# Calculated distance to the site's neighbours and change in volume per atom of beryllium-doped crystals

We calculated distance to the site's neighbours and change in volume per atom for 11 beryllium-doped crystals with GFN1-xTB. Tblite was used for all runs. The results are listed below.

| crystal | crystal structure | defect | mean distance to neighbours (Å) | change in volume (%) |
|---|---|---|---|---|
| Ru | hcp | Be-doped, cell of 36 atoms | 2.7309 | -0.31 |
| GaAlAs2 | P3m1 | Be-doped, cell of 48 atoms | 2.3485 | -1.21 |
| AlGa2As2P | Pm | Be-doped, cell of 24 atoms | 2.3331 | -2.57 |
| Al3Ga4As7 | Cm | Be-doped, cell of 28 atoms | 2.3255 | -2.11 |
| Ga5As4P | I-4 | Be-doped, cell of 30 atoms | 2.3217 | -2.91 |
| Al2AsP | P3m1 | Be-doped, cell of 48 atoms | 2.3075 | -1.28 |
| Al3Ga3AsP5 | P1 | Be-doped, cell of 36 atoms | 2.2878 | -2.03 |
| In4As3P | P-4m2 | Be-doped, cell of 32 atoms | 2.2565 | -3.70 |
| InP | zinc blende | Be-doped, cell of 32 atoms | 2.2488 | -3.23 |
| B3AsP2 | Pmm2 | Be-doped, cell of 24 atoms | 2.0719 | 1.43 |
| BP | I-4m2 | Be-doped, +1.5% biaxial strain in the (001) plane, cell of 32 atoms | 2.0603 | 0.47 |

Be-doped B3AsP2 has the largest change in volume per atom in the table, at 1.43 %. Be-doped In4As3P has the smallest, at -3.70 %. In this table the distance to the site's neighbours and the change in volume per atom show no clear relation.